The following 20 crystals that contain lead were calculated with PET-MAD-S 1.6. The program was UPET. The table shows their Poisson's ratio, transverse speed of sound and longitudinal speed of sound.

```
crystal                     Poisson's ratio  transverse speed of sound (km/s)  longitudinal speed of sound (km/s)
AuPb4 (Ccce)                         0.4174                             0.808                               2.145
CsPbBr3 (cubic perovskite)           0.3159                             1.347                               2.598
Zn2Pb3Te4Se (C2/m)                   0.2530                             1.480                               2.575
Mg2Pb (CdI2 type)                    0.3233                             1.652                               3.232
Pb2SeS (P3m1)                        0.1093                             1.677                               2.533
CsPbF3 (cubic perovskite)            0.3287                             1.691                               3.347
Pb5Se4S (Immm)                       0.2976                             1.701                               3.169
MgGePb2N4 (I-4)                      0.3938                             1.746                               4.172
Sn5PbTe6 (C2/m)                      0.2712                             1.767                               3.153
CdPbAsP (I2_12_12_1)                 0.3234                             1.839                               3.599
CdPbAsP (P-4)                        0.3215                             1.847                               3.601
Cs2SrPbF6 (Fm-3m)                    0.3085                             1.936                               3.679
MoPb2 (P6_222)                       0.2835                             1.942                               3.533
ZnCu2PbSe2S2 (Fmm2)                  0.3332                             2.017                               4.033
Si4Ge4SnPb3 (P1)                     0.3048                             2.034                               3.839
LaIr3Pb2 (P6/mmm)                    0.3056                             2.084                               3.939
SrAl3Ge3Pb2H3 (R3)                   0.2330                             2.135                               3.618
Ge5Pb (I-4m2)                        0.2760                             2.172                               3.905
Si2Ge3Pb (Imm2)                      0.2632                             2.554                               4.505
Si4GePbN8 (Pm)                       0.2946                             3.972                               7.362
```

The transverse speed of sound and the longitudinal speed of sound tend to rise together. Where the transverse speed of sound is higher, the longitudinal speed of sound is mostly higher too. Not every pair follows this. SrAl3Ge3Pb2H3 has a transverse speed of sound of 2.135 km/s, and MgGePb2N4 one of 1.746 km/s. The longitudinal speed of sound of SrAl3Ge3Pb2H3 is lower, however, at 3.618 km/s compared with 4.172 km/s.